# Table of ionisation energy, band gap and electron affinity for films that contain oxygen

This entry gives ionisation energy, band gap and electron affinity for 9 films that contain oxygen. The values come from optB86b-vdW calculations in VASP 6.6.1. Geometries were not relaxed here. They were taken from a relaxation with PBEsol.

| crystal | crystal structure | film | ionisation energy (eV) | band gap (eV) | electron affinity (eV) |
|---|---|---|---|---|---|
| TiO2(100) | P4_2/mnm | 11.5 Å | 7.81 | 2.090 | 5.7 |
| AlIn2Cu3O6(100) | – | 14 Å, O at the surface | 5.89 | 0.203 | 5.7 |
| Ga2O3(100) | C2/m | 6.0 Å | 7.23 | 2.283 | 4.9 |
| YVO4(100) | I4_1/amd | 7.1 Å | 7.48 | 3.087 | 4.4 |
| NbInO4(001) | P2/c | 7.7 Å | 6.74 | 2.638 | 4.1 |
| TaAgO3(11-20) | R-3c | 11.0 Å | 5.83 | 1.925 | 3.9 |
| MgZnO2(11-20) | P3m1 | 6.5 Å | 5.94 | 2.241 | 3.7 |
| NaAlO2(11-20) | R-3m | 5.7 Å | 5.77 | 3.531 | 2.2 |
| Ba2SO(11-20) | R-3m | 4.1 Å | 3.96 | 2.014 | 1.9 |

There is a tendency here. Crystals with a larger electron affinity usually have a higher ionisation energy. AlIn2Cu3O6(100) goes against this: its electron affinity is larger than that of YVO4(100) (5.7 eV against 4.4 eV), yet its ionisation energy is lower (5.89 eV against 7.48 eV).